Calculated Fermi velocity, lattice parameter c and formation energy of crystals of the CdI2 type that contain germanium

This table holds calculated Fermi velocity, lattice parameter c and formation energy for 7 crystals of the CdI2 type that contain germanium. The calculations were done in VASP 6.6.1 at the PBEsol level.

| crystal | mean Fermi velocity (×10⁵ m/s) | c (Å) | formation energy (eV/atom) |
|---|---|---|---|
| LaGe2 | 5.7 | 4.236 | -0.70 |
| EuGe2 | 2.5 | 4.514 | -0.62 |
| BaGe2 | 4.4 | 5.239 | -0.58 |
| CoGe2 | 3.8 | 5.539 | -0.04 |
| NaGe2 | 5.1 | 5.005 | -0.03 |
| Nb2Ge | 5.0 | 5.566 | -0.03 |
| Ta2Ge | 4.0 | 5.678 | 0.05 |

Of the crystals in the table, Ta2Ge has the highest formation energy (0.05 eV/atom) and LaGe2 the lowest (-0.70 eV/atom). There is a tendency for the lattice parameter c to be larger when the formation energy is higher. One exception is NaGe2. Its formation energy is higher than that of CoGe2 (-0.03 eV/atom against -0.04 eV/atom), and still its lattice parameter c, at 5.005 Å, is smaller than that of CoGe2, at 5.539 Å.